# Computed elastic constant C12, lattice parameter a and elastic constant C33 for crystals of space group P-4m2 that contain tellurium

The elastic constant C12, lattice parameter a and elastic constant C33 reported here for 14 crystals of space group P-4m2 that contain tellurium are calculated values. They were obtained with UPET, using PET-MAD-S 1.6.

| crystal | C12 (GPa) | a (Å) | C33 (GPa) |
|---|---|---|---|
| Ga3AgAs2Te2 | 21.8 | 4.14 | 83.4 |
| Zn6Te5S | 21.3 | 4.24 | 71.5 |
| Cd4TeSeS2 | 30.3 | 4.32 | 61.1 |
| ZnCdTe2 | 20.4 | 4.45 | 60.6 |
| MgZnCd2Te4 | 20.5 | 4.51 | 53.8 |
| In3AgSb2Te2 | 22.4 | 4.60 | 53.4 |
| Cd6Te5S | 23.8 | 4.56 | 50.4 |
| Mg4Te3S | 21.7 | 4.43 | 49.7 |
| Hg4Te3S | 23.6 | 4.54 | 49.7 |
| Hg6Te5S | 22.7 | 4.57 | 49.7 |
| Hg4Te3Se | 22.9 | 4.59 | 48.1 |
| NaIn3Sb2Te2 | 13.3 | 4.59 | 43.9 |
| LiIn3Sb2Te2 | 14.1 | 4.58 | 39.9 |
| Y3AgAs2Te2 | 125.7 | 5.20 | 26.3 |

The largest lattice parameter a in the table is found for Y3AgAs2Te2, at 5.20 Å, and the smallest for Ga3AgAs2Te2, at 4.14 Å. In general, a larger lattice parameter a is accompanied by a lower elastic constant C33. One deviation from the trend is found when In3AgSb2Te2 is compared with Mg4Te3S: with a larger lattice parameter a (4.60 Å against 4.43 Å), In3AgSb2Te2 nevertheless has an elastic constant C33 that is higher (53.4 GPa against 49.7 GPa). The calculations do not establish that each of these crystals can be made, and several are known only as hypothetical structures.